The following table collects defect formation energy, outward shift of the neighbours and maximum shift of a host atom for 11 sulfur vacancies. These are calculated values, obtained with PBEsol using VASP 6.6.1.

| crystal | crystal structure | defect | defect formation energy (eV) | mean outward shift of neighbours (Å) | max. shift of a host atom (Å) |
|---|---|---|---|---|---|
| BiSb3Te3S3 | – | S vacancy (next to 2 Bi and 1 Sb), sheet, cell of 19 atoms | 1.5 | -0.079 | 0.2 |
| Zn2TeS | R3m | S vacancy, cell of 27 atoms | 3.3 | 0.062 | 0.8 |
| Zr2SN2 | P6_3/mmc | S vacancy, cell of 29 atoms | 3.7 | -0.010 | 0.1 |
| MgZnCd2S4 | P3m1 | S vacancy (next to 1 Cd and 3 Zn), cell of 31 atoms | 3.2 | -0.069 | 0.8 |
| Zn4SeS3 | P3m1 | S vacancy (site 2 of 3), cell of 31 atoms | 3.7 | -0.190 | 0.7 |
| NbCu3S4 | P-43m | S vacancy, cell of 31 atoms | 4.0 | 0.001 | 0.1 |
| ZrTiS4 | P2_1/m | S vacancy (next to 1 Ti and 2 Zr), cell of 23 atoms | 2.2 | 0.288 | 0.5 |
| PdS | NiAs type | S vacancy, +2% biaxial strain in the (0001) plane, cell of 35 atoms | 0.1 | -0.279 | 0.4 |
| MgSc2S4 | spinel | S vacancy, cell of 27 atoms | 4.1 | -0.121 | 0.6 |
| SnPb4TeS4 | R3m | S vacancy (site 4 of 4), cell of 29 atoms | 2.0 | -0.089 | 0.2 |
| PdPt3S4 | Fmmm | S vacancy, cell of 23 atoms | 3.5 | -0.088 | 0.2 |

The defect formation energy and the outward shift of the neighbours seem to vary independently of each other in this table. Of all the crystals listed, the S vacancy in MgSc2S4 has the highest defect formation energy, at 4.1 eV. The lowest defect formation energy belongs to the S vacancy in PdS, at 0.1 eV. Here we consider neutral defects only, and the energies assume that atoms are exchanged with the pure elements.